For 12 gallium-doped crystals, the maximum atomic spin moment and change in volume per atom were calculated with VASP at the PBEsol level and are given in the table.

| crystal | crystal structure | defect | max. spin moment of an atom (μB) | change in volume (%) |
|---|---|---|---|---|
| MnPtSb | half-Heusler | Ga-doped, cell of 24 atoms | 3.792 | -2.0 |
| AlFeCo2 | Heusler | Ga-doped, cell of 32 atoms | 2.707 | 0.2 |
| CrO2 | P4_2/mnm | Ga-doped, cell of 24 atoms | 2.021 | 0.6 |
| BeO | P4_2/mnm | Ga-doped, cell of 32 atoms | 0.300 | 5.7 |
| SnC3O8 | C2 | Ga-doped, cell of 24 atoms | 0.295 | 7.5 |
| Al2CoNi | Cmmm | Ga-doped, +0.5% biaxial strain in the (001) plane, cell of 32 atoms | 0.260 | 1.4 |
| CaSiO3 | P-1 | Ga-doped, cell of 30 atoms | 0.155 | 2.5 |
| SiO2 | P4_12_12 | Ga-doped, cell of 24 atoms | 0.120 | 4.3 |
| TiO2 | Fd-3m | Ga-doped, cell of 24 atoms | 0.091 | 0.2 |
| Ge2SiN4 | Cc | Ga-doped, cell of 28 atoms | 0.090 | 0.8 |
| Mg2TiGeO6 | R3 | Ga-doped, cell of 40 atoms | 0.085 | 0.0 |
| Mg2SiSnN4 | I-4 | Ga-doped, +3% biaxial strain in the (001) plane, cell of 32 atoms | 0.074 | 1.5 |

No clear relation between the maximum atomic spin moment and the change in volume per atom can be seen in this table. The mean change in volume per atom is 3.0 % for the 7 crystals that contain oxygen and 0.4 % for all other crystals in the table.